Using LAMMPS, the maximum zone-centre phonon frequency without LO shift and density of 12 crystals that contain tungsten were calculated with EAM. The results are set out in the table below. The mean atomic mass is not a result of the calculations. It follows directly from the chemical formula.

```
crystal  structure  max. phonon at Γ, no LO shift (cm⁻¹)  density (g/cm³)  mean atomic mass (u)
TaW3          Ama2                                   262            17.83                   183
W5Mo3           P2                                   275            15.83                   151
Fe8W3Mo       P3m1                                   442            11.76                    91
TaW2Mo2     I4/mmm                                   216            15.22                   148
Ta7W          P2/m                                   177            17.03                   181
WMo3          P2/m                                   279            12.43                   118
Ta3WMo2     P4/mmm                                   210            15.19                   153
WMo3          Cmmm                                   280            12.45                   118
TiNiWMo      F-43m                                   272            10.49                    97
TaW2Mo        P4mm                                   219            16.45                   161
AlNiWMo      F-43m                                   280             9.82                    91
TaCoW         P3m1                                   230            15.36                   141
```

As a rule, though not always, the crystals whose maximum zone-centre phonon frequency without LO shift is higher are those whose mean atomic mass is lower. The tendency has exceptions. One is TaW3, which has a higher maximum zone-centre phonon frequency without LO shift than TaW2Mo2 (262 cm⁻¹ against 216 cm⁻¹) but a mean atomic mass of 183 u, higher than the 148 u of TaW2Mo2.